The table lists the lattice parameter a and Young's modulus of 13 crystals of space group Imm2 that contain arsenic. All values were calculated with PBEsol in VASP.

```
crystal      a (Å)  Young's modulus (GPa)
TiWAs2      3.3291                 234.14
Nb2AsP      3.3545                 272.64
TaNbAs2     3.4265                 245.72
B3SbAs2     3.4834                 256.38
Ga3AsPN     3.6949                 136.25
AlGa2AsP2   3.9011                 118.97
Ga3SbAs2    4.1163                  94.24
Al3In2As5   4.1294                  86.48
AlIn2As2P   4.1456                  82.87
Ga2In3As5   4.1802                  80.58
In3AsP2     4.2085                  78.39
Al2GaSb2As  4.2467                  81.20
In5Sb3As2   4.4919                  58.15
```

The Young's modulus tends to fall as the lattice parameter a rises. It is mostly lower where the lattice parameter a is larger. B3SbAs2 and TiWAs2 break the tendency. With 3.4834 Å, the lattice parameter a of B3SbAs2 is larger than the 3.3291 Å of TiWAs2. Its Young's modulus, 256.38 GPa, is higher than the 234.14 GPa of TiWAs2.

Nb2AsP has the highest Young's modulus in the table, at 272.64 GPa. In5Sb3As2 has the lowest, at 58.15 GPa. The crystals that contain indium number 5. They have a mean Young's modulus of 77.29 GPa. For the rest it is 179.94 GPa.